SIESTA calculations with LDA give the mean nearest-neighbour distance and density of the 18 crystals of space group P4/mmm listed here. The column of mean atomic mass follows directly from each formula.

```
crystal	mean nearest-neighbour distance (Å)	density (g/cm³)	mean atomic mass (u)
Sn2TeS	3.017	6.0	99.27
Nb3In	2.830	9.1	98.38
GePb3S4	2.805	7.1	102.81
Ti5Al6Rh	2.732	4.6	42.01
Ca2SeO	2.686	3.7	43.78
TaNbRu2	2.681	12.9	119.00
AlCuPt2	2.616	15.0	120.17
TiMoSi4	2.598	5.3	42.69
CuIr	2.593	16.9	127.88
Al6RhIr5	2.566	13.0	102.16
Mn2FeNi	2.395	8.7	56.10
InSb2BrO4	2.324	6.8	62.78
WMoS6	2.304	4.0	59.02
SrNbSeO2	2.298	5.8	58.30
Li4SO	2.151	1.9	12.64
Sr2HgPdO4	2.119	6.8	68.28
SrCuO2	2.091	6.0	45.79
LiTi2AlO6	2.009	3.5	22.57
```

Where the density is higher, the mean atomic mass is usually higher too. An exception is Mn2FeNi: its density is higher than that of Sn2TeS (8.7 g/cm³ against 6.0 g/cm³), yet its mean atomic mass is lower (56.10 u against 99.27 u). Although its atoms are heavier, Sn2TeS is the less dense of the two. Its volume per atom is 27.48 Å³, against 10.71 Å³ for Mn2FeNi. Among these crystals, CuIr shows the highest density and Li4SO the lowest, with 16.9 g/cm³ and 1.9 g/cm³. The mean density is 12.6 g/cm³ for the 3 crystals that contain copper and 6.6 g/cm³ for all others.